### Crystals of space group P4mm that contain tungsten: Poisson's ratio, volume per atom and elastic constant C12

Listed here are 13 crystals of space group P4mm that contain tungsten together with their Poisson's ratio, volume per atom and elastic constant C12, each obtained from a MACE-MPA-0 calculation in MACE.

```
crystal    Poisson's ratio  volume per atom (Å³)  C12 (GPa)
Ta3W3N4               0.35                 11.70        348
VWSi2Ge2              0.21                 14.03        117
W2Si3Ge               0.23                 13.90        187
TiCr2WC2              0.28                 10.84        259
TaCo3Ru3W             0.30                 13.44        202
TaWSi2Ge2             0.22                 14.85        129
TiWSi2Ge2             0.21                 14.62        104
TiCuRuW               0.35                 14.34        213
NbCr2WN2              0.33                 11.05        239
TiTaW2                0.33                 16.76        143
WMoSi2Ge2             0.20                 14.44        136
WSiGe                 0.22                 14.37        159
TiIrRuW               0.38                 14.99        199
```

No crystal here exceeds TiIrRuW in Poisson's ratio, and none falls below WMoSi2Ge2, whose value of 0.20 compares with 0.38 for TiIrRuW. Crystals with a higher elastic constant C12 tend to have a higher Poisson's ratio as well, though the trend is not strict. Among the crystals that break the pattern are TiCr2WC2 and TiIrRuW, where a higher elastic constant C12 for TiCr2WC2 (259 GPa against 199 GPa) goes with a lower Poisson's ratio (0.28 against 0.38). The same pattern is broken again by W2Si3Ge and TiTaW2. Here W2Si3Ge shows the higher elastic constant C12 (187 GPa, while TiTaW2 has 143 GPa), and still the Poisson's ratio of W2Si3Ge, 0.23, is lower than the 0.33 of TiTaW2. The crystals TaCo3Ru3W and TiIrRuW have nearly the same elastic constant C12, 202 GPa and 199 GPa, but their Poisson's ratio differs clearly, at 0.30 and 0.38.